# Density of states near the Fermi level and net spin moment per atom of crystals that contain iridium

Here we have calculated the density of states near the Fermi level and net spin moment per atom for 13 crystals that contain iridium, using WC as the method and FLEUR MaX-R8.1 as the program, and collected the results in a table. Before these calculations, the crystal structures had already been relaxed with a different method, PBE.

```
crystal             DOS within 0.2 eV of the Fermi level (states/eV per atom)  net moment per atom (μB)
Ni2CuIr (Pmmm)                                                            1.5                     0.124
CoIrSiGe (Pmm2)                                                           0.5                     0.150
Ba2LaIrO6 (Fm-3m)                                                         0.4                     0.198
CoIr2Ru (C2/m)                                                            1.2                     0.312
TiAl2Ir (I4/mmm)                                                          0.8                     0.330
IrRu (CsCl type)                                                          1.9                     0.504
FePt2Ir (Heusler)                                                         1.2                     0.781
CoIr (R-3m)                                                               1.4                     0.795
Fe2Ni2PdIr3 (Pmm2)                                                        1.1                     0.926
Co2NiIr (P4/mmm)                                                          1.5                     0.991
Co3Ir (Cmmm)                                                              1.4                     1.276
Co3Ir (P-6m2)                                                             1.2                     1.327
Mn2FeIr (Heusler)                                                         0.9                     1.757
```

Of all the crystals listed, IrRu has the highest density of states near the Fermi level (1.9 states/eV per atom) and Ba2LaIrO6 the lowest (0.4 states/eV per atom). If we compare the density of states near the Fermi level with the net spin moment per atom, no clear pattern appears in these data.